The following 10 crystals of space group I4/mmm were calculated with PET-OMat-S+D3(BJ). The program was UPET. The table shows their bulk modulus, mean nearest-neighbour distance and elastic constant C44. One column differs in kind. The mean atomic mass follows from the formula and is not a calculated result.

\begin{tabular}{lrrrr}
\hline
crystal & bulk modulus (GPa) & mean nearest-neighbour distance (Å) & mean atomic mass (u) & C44 (GPa) \\
\hline
Mg4ZnO5 & 165.8 & 2.1040 & 24 & 127.5 \\
Sc4InN5 & 195.9 & 2.2238 & 36 & 137.2 \\
Sc3In2N5 & 187.5 & 2.2439 & 43 & 124.3 \\
Y2Sc3N5 & 179.8 & 2.2626 & 38 & 139.2 \\
Ba4As2O & 41.5 & 2.9028 & 102 & 18.1 \\
Ba4Sb2O & 37.0 & 3.0135 & 116 & 16.5 \\
Ba4Bi2O & 34.4 & 3.0436 & 140 & 15.9 \\
K5Sr2As3 & 19.6 & 3.3329 & 60 & 11.9 \\
Cs5Sr2Sb3 & 15.9 & 3.7042 & 121 & 7.9 \\
Cs5Sr2Bi3 & 13.6 & 3.7666 & 147 & 7.1 \\
\hline
\end{tabular}

At the top of the range lies Y2Sc3N5, with an elastic constant C44 of 139.2 GPa. At the bottom lies Cs5Sr2Bi3, with 7.1 GPa. The bulk modulus and the elastic constant C44 tend to rise together. Where the bulk modulus is higher, the elastic constant C44 is mostly higher too. Not every pair follows this. Sc4InN5 has a bulk modulus of 195.9 GPa, and Y2Sc3N5 one of 179.8 GPa. The elastic constant C44 of Sc4InN5 is lower, however, at 137.2 GPa compared with 139.2 GPa. We may divide the table into two groups. The 3 crystals that contain scandium have a mean elastic constant C44 of 133.6 GPa. The others have one of 29.3 GPa. In the series Ba4As2O 18.1 GPa, Ba4Sb2O 16.5 GPa, Ba4Bi2O 15.9 GPa, one element is replaced by the next one down its group. With each step, the elastic constant C44 decreases.